Calculated minimum optical phonon frequency and lattice parameter a for crystals of space group R3m that contain chlorine

This table covers 6 crystals of space group R3m that contain chlorine. It shows minimum optical phonon frequency and lattice parameter a. These were computed with PBE+D3(BJ), using VASP. Mean atomic mass comes from the formula alone. No calculation is needed.

```
crystal	min. optical phonon at Γ (cm⁻¹)	a (Å)	mean atomic mass (u)
Cd2AsCl	27	4.4572	84
Mg2AsCl	60	4.3552	40
AlInPCl	-35	3.6273	52
LiInNCl	43	3.4737	43
LiGaNCl	35	3.2253	32
LiAlNCl	83	3.1119	21
```

Minimum optical phonon frequency and mean atomic mass tend to move in opposite directions. Where the minimum optical phonon frequency is higher, the mean atomic mass is usually lower. Cd2AsCl and AlInPCl are one exception. The minimum optical phonon frequency of Cd2AsCl is higher (27 cm⁻¹ against −35 cm⁻¹). But its mean atomic mass is higher (84 u against 52 u). The mean minimum optical phonon frequency is 54 cm⁻¹ for the 3 crystals that contain lithium, and 17 cm⁻¹ for the others. Read the negative entries in this table as imaginary frequencies. An imaginary frequency means that the structure is not stable in this form.